This table contains 11 crystals of space group Cm that contain selenium. For each, the effective hole mass, band gap and mean nearest-neighbour distance were calculated with PBEsol in VASP 6.6.1.

\begin{tabular}{lrrr}
\hline
crystal & hole mass (mₑ) & band gap (eV) & mean nearest-neighbour distance (Å) \\
\hline
Li2HgSiTeSe3 & 0.840 & 0.9 & 2.419 \\
Mg2ZnCdSe2S2 & 0.592 & 0.5 & 2.592 \\
Mg3CdSe2S2 & 0.544 & 2.1 & 2.486 \\
Cd3PbTe2Se2 & 0.513 & 0.8 & 2.715 \\
MgCd5SeS5 & 0.385 & 1.2 & 2.510 \\
Mg2Zn3CdTe2Se4 & 0.294 & 0.7 & 2.522 \\
MgPb4SeS4 & 0.189 & 0.4 & 2.789 \\
ZnIn2Te3Se & 0.169 & 0.5 & 2.592 \\
Zn3HgTeSe3 & 0.151 & 0.4 & 2.498 \\
ZnCd5TeSe5 & 0.134 & 0.4 & 2.587 \\
Zn3HgTe3Se & 0.125 & 0.3 & 2.575 \\
\hline
\end{tabular}

The band gap is largest for Mg3CdSe2S2, at 2.1 eV, and smallest for Zn3HgTe3Se, at 0.3 eV. Crystals with a larger band gap tend to have a larger effective hole mass. MgCd5SeS5 and Mg2ZnCdSe2S2 depart from this tendency. The band gap of MgCd5SeS5 is larger (1.2 eV against 0.5 eV), but its effective hole mass is smaller (0.385 mₑ against 0.592 mₑ). Likewise, Mg3CdSe2S2 has a larger band gap than Li2HgSiTeSe3 (2.1 eV against 0.9 eV) and still shows a smaller effective hole mass (0.544 mₑ against 0.840 mₑ). Splitting the table gives 6 crystals that contain zinc, with a mean band gap of 0.5 eV. The other crystals average 1.1 eV.